Density and volume per atom calculated for crystals that contain silicon

This table reports the density and volume per atom of 10 crystals that contain silicon, calculated with BLYP+D3(BJ) using VASP 6.6.1. Mean atomic masses were obtained from the formulas and are not outputs of the calculations.

<table>
<tr><th>crystal</th><th>structure</th><th>density (g/cm³)</th><th>mean atomic mass (u)</th><th>volume per atom (Å³)</th></tr>
<tr><td>CaAuSi</td><td>P-6m2</td><td>7.5</td><td>88.38</td><td>19.69</td></tr>
<tr><td>WSi2</td><td>P6_222</td><td>10.0</td><td>80.00</td><td>13.24</td></tr>
<tr><td>TaSi2</td><td>P6_422</td><td>9.2</td><td>79.04</td><td>14.24</td></tr>
<tr><td>YbSi2</td><td>P6/mmm</td><td>7.1</td><td>76.41</td><td>17.75</td></tr>
<tr><td>SrAuSi3</td><td>I4mm</td><td>6.4</td><td>73.77</td><td>19.14</td></tr>
<tr><td>Ni2Si</td><td>Pnma</td><td>7.5</td><td>48.49</td><td>10.72</td></tr>
<tr><td>Ti3Si</td><td>Fm-3m</td><td>5.0</td><td>42.92</td><td>14.25</td></tr>
<tr><td>SiC</td><td>P6_3mc</td><td>3.2</td><td>20.05</td><td>10.26</td></tr>
<tr><td>SiC</td><td>wurtzite</td><td>3.2</td><td>20.05</td><td>10.27</td></tr>
<tr><td>SiO2</td><td>P4_12_12</td><td>2.5</td><td>20.03</td><td>13.19</td></tr>
</table>

With 19.69 Å³, CaAuSi shows the largest volume per atom in the table, while the smallest volume per atom, 10.26 Å³, belongs to SiC (P6_3mc). There is a general tendency for the mean atomic mass to be higher where the volume per atom is larger. Compared with WSi2, SrAuSi3 has a larger volume per atom (19.14 Å³ vs. 13.24 Å³) and still a lower mean atomic mass (73.77 u vs. 80.00 u), contrary to the trend. A similar volume per atom does not guarantee a similar mean atomic mass: TaSi2 and Ti3Si have 14.24 Å³ and 14.25 Å³, respectively, but 79.04 u and 42.92 u.